Calculated maximum atomic spin moment, maximum gap near the Fermi level and substitution energy for indium-doped crystals

We calculated the maximum atomic spin moment, maximum gap near the Fermi level and substitution energy of 8 indium-doped crystals with PBEsol, using VASP 6.6.1, and the results are collected in the table.

| crystal | crystal structure | defect | max. spin moment of an atom (μB) | max. gap near the Fermi level (eV) | substitution energy (eV) |
|---|---|---|---|---|---|
| MnMoO4 | P2/c | In-doped, cell of 24 atoms | 4.2 | 0.27 | 0.5 |
| TiZnO3 | C2/m | In-doped, cell of 30 atoms | 0.2 | 3.06 | 1.0 |
| SnF2 | P4_12_12 | In-doped, cell of 24 atoms | 0.4 | 1.54 | 1.1 |
| ZnCu2SiS4 | Pmn2_1 | In-doped, cell of 32 atoms | 0.2 | 0.56 | 1.6 |
| SiGe3O8 | C2 | In-doped, cell of 24 atoms | 0.2 | 3.37 | 3.5 |
| Hf2GeO6 | C222 | In-doped, cell of 36 atoms | 0.1 | 4.14 | 3.8 |
| ZnCdSiO4 | I2_12_12_1 | In-doped, cell of 28 atoms | 0.2 | 1.57 | 6.9 |
| ZrHf3O8 | Pmm2 | In-doped, cell of 24 atoms | 0.1 | 3.95 | 8.3 |

Of all the crystals listed, In-doped Hf2GeO6 has the largest maximum gap near the Fermi level (4.14 eV) and In-doped MnMoO4 the smallest (0.27 eV). As a rule, though not a strict one, the crystals with a larger maximum atomic spin moment are those with a smaller maximum gap near the Fermi level. One exception is In-doped SnF2 compared with In-doped ZnCu2SiS4. Although the maximum atomic spin moment of In-doped SnF2 is larger, at 0.4 μB against 0.2 μB, its maximum gap near the Fermi level of 1.54 eV is larger than the 0.56 eV of In-doped ZnCu2SiS4.